# Net spin moments per atom for a set of crystals that contain copper

Calculations with GPAW at the LDA level furnish the net spin moments per atom of the 7 crystals that contain copper collected in the following table. The calculations start from structures that had been relaxed with PBE. The mean atomic mass depends only on the formula and is therefore not a calculated quantity.

| crystal | structure | net moment per atom (μB) | mean atomic mass (u) |
|---|---|---|---|
| CdCuGe2O6 | R3 | 0.10 | 41.72 |
| Al4CoCu2Rh | P4/mmm | 0.00 | 49.61 |
| TiCu | CsCl type | 0.21 | 55.71 |
| CoCu | NiAs type | 0.77 | 61.24 |
| GaInCo2Cu2 | P-6m2 | 0.30 | 71.58 |
| Ba2CuS3 | P-6 | 0.00 | 72.40 |
| CoCu6Pt | P-6m2 | 0.19 | 79.41 |

Within this table, the mean atomic mass and the net spin moment per atom show no clear relation to one another.